## Crystals of two elements: maximum zone-centre phonon frequency without LO shift and transverse speed of sound

The table lists the maximum zone-centre phonon frequency without LO shift and transverse speed of sound of 9 crystals of two elements, calculated with PET-OMat-S in UPET.

| crystal | max. phonon at Γ, no LO shift (cm⁻¹) | transverse speed of sound (km/s) |
|---|---|---|
| RuGe2 (fluorite) | 172 | 1.646 |
| SnO2 (Pa-3) | 608 | 3.677 |
| MnCo7 (Cmm2) | 273 | 3.245 |
| Li2Zn (P6/mmm) | 390 | 2.445 |
| CoGe (CsCl type) | 169 | 1.526 |
| PdIr4 (C2/m) | 200 | 2.823 |
| Fe2N3 (P-3m1) | 1256 | 3.978 |
| Cr5Fe (Cmmm) | 307 | 3.715 |
| CuAg3 (Cu3Au type) | 173 | 1.602 |

The lowest transverse speed of sound belongs to CoGe (1.526 km/s), the highest transverse speed of sound to Fe2N3 (3.978 km/s). In most cases, a crystal with a higher transverse speed of sound also shows a higher maximum zone-centre phonon frequency without LO shift. Compare MnCo7 with Li2Zn: the transverse speed of sound is 3.245 km/s for MnCo7 and 2.445 km/s for Li2Zn, while the maximum zone-centre phonon frequency without LO shift is 273 cm⁻¹ and 390 cm⁻¹. So the crystal with the higher transverse speed of sound here has the lower maximum zone-centre phonon frequency without LO shift.